Runs in GPAW with PBEsol gave the Young's modulus and formation energy of the 11 crystals that contain sulfur listed in the table.

```
crystal            Young's modulus (GPa)  formation energy (eV/atom)
Zn3Al3AsP2S3 (Cm)                    101                       -0.68
YAgSO (Pmm2)                          96                       -1.68
Be3CdSe3S (R3m)                       93                       -0.72
Zn2AlAgS4 (I-42m)                     75                       -0.79
Lu2CdS4 (spinel)                      66                       -1.67
LiScS2 (P-6m2)                        49                       -1.64
Cd4TeSeS2 (P3m1)                      41                       -0.53
Hg2SeS (P3m1)                         40                       -0.22
K2BaS2 (P-3m1)                        36                       -1.46
MgHg2Te2S (P3m1)                      36                       -0.42
RbKS (P4/nmm)                         21                       -1.04
```

No clear tendency linked the Young's modulus to the formation energy among these crystals. The Young's modulus ranged from 21 GPa for RbKS up to 101 GPa for Zn3Al3AsP2S3.